This table covers 6 crystals of space group Immm. Their density, lattice parameter c and lattice thermal conductivity at 300 K were calculated with PBEsol using Quantum ESPRESSO. The mean atomic mass is not a calculated result. It follows from the chemical formula.

| crystal | density (g/cm³) | mean atomic mass (u) | c (Å) | lattice thermal conductivity at 300 K (W/(m K)) |
|---|---|---|---|---|
| K2PdSe2 | 4.33 | 69 | 9.63 | 2.3 |
| K2PdS2 | 3.52 | 50 | 9.30 | 3.3 |
| ScIn2N3 | 7.25 | 53 | 9.63 | 11.3 |
| Sc2AlN3 | 4.28 | 26 | 9.15 | 12.7 |
| Sc2InN3 | 5.88 | 41 | 9.56 | 13.2 |
| ScAl2N3 | 4.17 | 23 | 8.85 | 17.4 |

Crystals with a higher mean atomic mass tend to have a lower lattice thermal conductivity at 300 K. Against the trend, ScIn2N3 combines a higher mean atomic mass than K2PdS2 (53 u versus 50 u) with a higher lattice thermal conductivity at 300 K (11.3 W/(m K) versus 3.3 W/(m K)). In this set the lattice thermal conductivity at 300 K is highest for ScAl2N3 (17.4 W/(m K)) and lowest for K2PdSe2 (2.3 W/(m K)).